**Table of mean nearest-neighbour distance, band gap and density for crystals of three elements**

For 10 crystals of three elements, I calculated the mean nearest-neighbour distance, band gap and density with r2SCAN+D3(BJ) as implemented in VASP 6.6.1. The results are collected in the following table.

\begin{tabular}{lrrrr}
\hline
crystal & structure & mean nearest-neighbour distance (Å) & band gap (eV) & density (g/cm³) \\
\hline
Hf2Te3Se & Cm & 2.768 & 0.000 & 7.682 \\
B6AsN5 & Amm2 & 1.488 & 0.000 & 2.866 \\
WAsBr & Pm & 2.565 & 0.000 & 8.841 \\
InB5N6 & P-6m2 & 1.624 & 0.000 & 3.117 \\
BeCu3Te4 & P-43m & 2.447 & 0.000 & 6.185 \\
Sn4Te5S3 & Pm & 2.747 & 0.000 & 5.781 \\
Cd2SeO & P-4m2 & 2.381 & 0.472 & 6.290 \\
MgSn3O4 & Pmm2 & 2.094 & 0.572 & 5.397 \\
ZrSeS2 & Pm & 2.389 & 1.164 & 4.397 \\
InAlN2 & P4/mmm & 2.199 & 1.954 & 6.626 \\
\hline
\end{tabular}

As a rule, though with some exceptions, I find a higher density for crystals whose mean nearest-neighbour distance is larger. This does not hold for Sn4Te5S3 and InAlN2. Although the mean nearest-neighbour distance of Sn4Te5S3 is larger (2.747 Å compared with 2.199 Å), its density of 5.781 g/cm³ is lower than the 6.626 g/cm³ of InAlN2. I find a mean density of 4.203 g/cm³ for the 3 crystals that contain nitrogen, and 6.368 g/cm³ for the rest. Of the crystals in the table, WAsBr has the highest density (8.841 g/cm³) and B6AsN5 the lowest (2.866 g/cm³).